# Density of states at the Fermi level and lattice parameter c in a set of crystals of space group I-4m2

What follows is a table of 8 crystals of space group I-4m2 with their density of states at the Fermi level and lattice parameter c. None of the values is measured. All were calculated at the PBEsol level using Quantum ESPRESSO 7.5.

| crystal | DOS at the Fermi level (states/eV per atom) | c (Å) |
|---|---|---|
| Mg2TaBiN4 | 0.092 | 9.514 |
| TaAl2Ni | 0.740 | 8.068 |
| TaAl2Cu | 0.729 | 8.489 |
| TaAl2Ir | 0.566 | 8.086 |
| TaAl2Co | 0.611 | 7.778 |
| Mg2VBiN4 | 0.438 | 9.099 |
| Mg2BiSbN4 | 0.182 | 9.411 |
| Mg2NbBiN4 | 0.142 | 9.396 |

On the whole, crystals with a higher density of states at the Fermi level have a smaller lattice parameter c, though there are exceptions. TaAl2Ni does not fit this tendency: its density of states at the Fermi level is higher than that of TaAl2Co (0.740 states/eV per atom against 0.611 states/eV per atom), yet its lattice parameter c is larger (8.068 Å against 7.778 Å). Grouping by whether they contain magnesium, we find a mean density of states at the Fermi level of 0.213 states/eV per atom for the 4 that do and 0.661 states/eV per atom for those that do not.